## Values of formation energy, elastic constant C44 and longitudinal speed of sound for crystals of space group R3m

Listed here are the formation energy, elastic constant C44 and longitudinal speed of sound of 12 crystals of space group R3m. Each value was computed with PET-OMat-S in UPET 0.3.1.

<table>
<tr><th>crystal</th><th>formation energy (eV/atom)</th><th>C44 (GPa)</th><th>longitudinal speed of sound (km/s)</th></tr>
<tr><td>CrWMoC2</td><td>0.0266</td><td>53.6</td><td>5.94</td></tr>
<tr><td>NiSnAs2</td><td>-0.0192</td><td>11.5</td><td>3.84</td></tr>
<tr><td>MgHg4Te2Se3</td><td>-0.3516</td><td>11.3</td><td>2.87</td></tr>
<tr><td>TaNbSiC</td><td>-0.4090</td><td>23.7</td><td>5.10</td></tr>
<tr><td>AlCdSbSe</td><td>-0.4156</td><td>18.4</td><td>3.93</td></tr>
<tr><td>Ta2GaC</td><td>-0.5395</td><td>124.5</td><td>5.11</td></tr>
<tr><td>Mg2AsI</td><td>-0.6457</td><td>3.8</td><td>3.02</td></tr>
<tr><td>MgSnTeSe</td><td>-0.6576</td><td>19.8</td><td>3.55</td></tr>
<tr><td>SrTiNi2P2</td><td>-0.7359</td><td>33.2</td><td>5.49</td></tr>
<tr><td>KVSe2</td><td>-0.8677</td><td>24.6</td><td>3.80</td></tr>
<tr><td>ZnBe3SeS3</td><td>-0.8871</td><td>46.3</td><td>6.63</td></tr>
<tr><td>Y3Sc3InN7</td><td>-1.5340</td><td>98.5</td><td>7.51</td></tr>
</table>

Crystals with a higher longitudinal speed of sound mostly have a higher elastic constant C44 too. An exception is ZnBe3SeS3. It has a higher longitudinal speed of sound than Ta2GaC (6.63 km/s and 5.11 km/s), yet a lower elastic constant C44 (46.3 GPa and 124.5 GPa). NiSnAs2 and MgSnTeSe likewise do not follow the tendency. With 3.84 km/s, the longitudinal speed of sound of NiSnAs2 is higher than the 3.55 km/s of MgSnTeSe. Its elastic constant C44 of 11.5 GPa is nonetheless lower than 19.8 GPa. For longitudinal speed of sound, TaNbSiC and Ta2GaC are close, at 5.10 km/s and 5.11 km/s. For elastic constant C44 they are far apart, at 23.7 GPa and 124.5 GPa. Crystals that contain carbon, 3 of them, have a mean elastic constant C44 of 67.3 GPa. The remaining ones have a mean of 29.7 GPa. The elastic constant C44 is highest for Ta2GaC (124.5 GPa) and lowest for Mg2AsI (3.8 GPa).